**Table of change in volume per atom and distance to the site's neighbours for point defects in crystals that contain antimony**

Calculations with LDA in SIESTA give the change in volume per atom and distance to the site's neighbours of the 10 point defects in crystals that contain antimony listed below.

| crystal | crystal structure | defect | change in volume (%) | mean distance to neighbours (Å) |
|---|---|---|---|---|
| TiNbSbO6 | P-1 | 8.33% N | 2.142 | 2.042 |
| Al3SbAsP | P3m1 | 16.7% Si | -0.330 | 2.463 |
| HgGeSb2 | R3m | 12.5% Si | -4.846 | 2.501 |
| MgAgSb | half-Heusler | Si-doped, cell of 24 atoms | -2.445 | 2.612 |
| AlIn2SbAs2 | P3m1 | Hg-doped, cell of 24 atoms | 0.987 | 2.710 |
| Ge2Sb2Te5 | P-3m1 | 5% As | -1.996 | 2.857 |
| Sb2S3 | R-3m | 12.5% Pb, −0.5% biaxial strain in the (0001) plane | 0.016 | 2.868 |
| In5BiSb4 | R3m | Pb-doped, cell of 30 atoms | 1.293 | 2.944 |
| GaGe2SbTe5 | P3m1 | 5% Br | 0.431 | 3.017 |
| Sb4Te5S | P1 | Br-doped, cell of 30 atoms | -0.104 | 3.026 |

The largest distance to the site's neighbours belongs to Br-doped Sb4Te5S (3.026 Å), the smallest distance to the site's neighbours to TiNbSbO6 with 8.33% N (2.042 Å). The distance to the site's neighbours does not follow the change in volume per atom in any clear way within this set. Among the 3 crystals that contain tellurium, the mean distance to the site's neighbours is 2.967 Å. The other crystals give a mean of 2.591 Å.